**Formation energy, volume per atom and band gap for a set of crystals that contain hydrogen**

Listed here are 17 crystals that contain hydrogen with their formation energy, volume per atom and band gap, each obtained from an AM05 calculation in SIESTA 5.4.2. Calculations with AM05 tend to give band gaps below the measured ones.

| crystal | structure | formation energy (eV/atom) | volume per atom (Å³) | band gap (eV) |
|---|---|---|---|---|
| AlGaH6 | Imma | 0.105 | 12.3 | 0.89 |
| Al3GaH12 | R-3m | 0.056 | 12.1 | 1.71 |
| SrZnH4 | P4/mmm | 0.025 | 11.5 | 0.00 |
| K2FeCuH6 | P4/mmm | 0.013 | 10.8 | 0.00 |
| AlH3 | Fd-3m | 0.003 | 11.9 | 2.69 |
| VMoH | Cm | -0.157 | 10.3 | 0.00 |
| Y3H5C | P-62m | -0.258 | 12.4 | 0.00 |
| VH | rock salt | -0.266 | 7.5 | 0.00 |
| SrMgH4 | P4/mmm | -0.289 | 12.5 | 0.00 |
| ZrTiH2 | Pmmm | -0.450 | 11.2 | 0.00 |
| K4H3I | Pm-3m | -0.509 | 33.2 | 3.10 |
| BaSrH4 | P4/mmm | -0.578 | 18.7 | 0.69 |
| Ba2PtH6 | Cmce | -0.656 | 14.1 | 1.57 |
| LiHS | Ama2 | -0.783 | 16.1 | 3.37 |
| LiHS | Pmc2_1 | -0.783 | 16.1 | 3.40 |
| RbZn2BH2O3 | R32 | -1.331 | 14.8 | 4.43 |
| CsRbP2H4O8 | Pm | -1.894 | 14.0 | 5.33 |

Of the crystals listed, 3 contain strontium. Their mean band gap is 0.23 eV, while the remaining ones average 1.89 eV. Crystals with a larger band gap mostly have a larger volume per atom as well, though not in every case. Against this trend, CsRbP2H4O8 has a larger band gap than BaSrH4 (5.33 eV and 0.69 eV), but its volume per atom of 14.0 Å³ is smaller than the 18.7 Å³ of BaSrH4.